The Debye temperature, volume per atom and bulk modulus listed here for 12 crystals of three elements are calculated values. We obtained them with PBEsol in the unnamed plane-wave code.

```
crystal   structure  elastic Debye temperature (K)  volume per atom (Å³)  bulk modulus (GPa)
V2Zn5Pt        C222                            257                 13.75                 129
CaTeO4         Cmcm                            298                 15.15                  49
Ti3SnC        Pm-3m                            362                 14.78                 162
Sc2BiF9        Cmmm                            382                 18.53                  84
NaBiO3          R3c                            401                 13.30                 100
Si9GeSn2         Cm                            447                 22.37                  79
Mg3ZnSi2      Pn-3m                            457                 19.91                  60
VWC           I-4m2                            505                 11.62                 249
Sc5GaN6       P-62m                            588                 12.78                 173
ScInN2        Fd-3m                            593                 11.86                 196
Ta3NbC4      I4/mmm                            632                 10.96                 340
Ta4NbN5       P-6m2                            640                 10.64                 359
```

As a rule, the Debye temperature is higher where the bulk modulus is higher. This is a tendency, not a strict law. V2Zn5Pt and Mg3ZnSi2 are an example where the tendency fails: the bulk modulus of V2Zn5Pt is higher (129 GPa against 60 GPa), and still its Debye temperature, 257 K, is lower than the 457 K found for Mg3ZnSi2. A further exception is Ti3SnC. Its bulk modulus is higher than that of Si9GeSn2 (162 GPa against 79 GPa), but its Debye temperature is lower (362 K against 447 K). If you separate the 3 crystals that contain nitrogen from the others, their mean Debye temperature is 607 K, against 416 K for the remainder. Of the crystals listed, Ta4NbN5 has the highest Debye temperature (640 K) and V2Zn5Pt the lowest (257 K).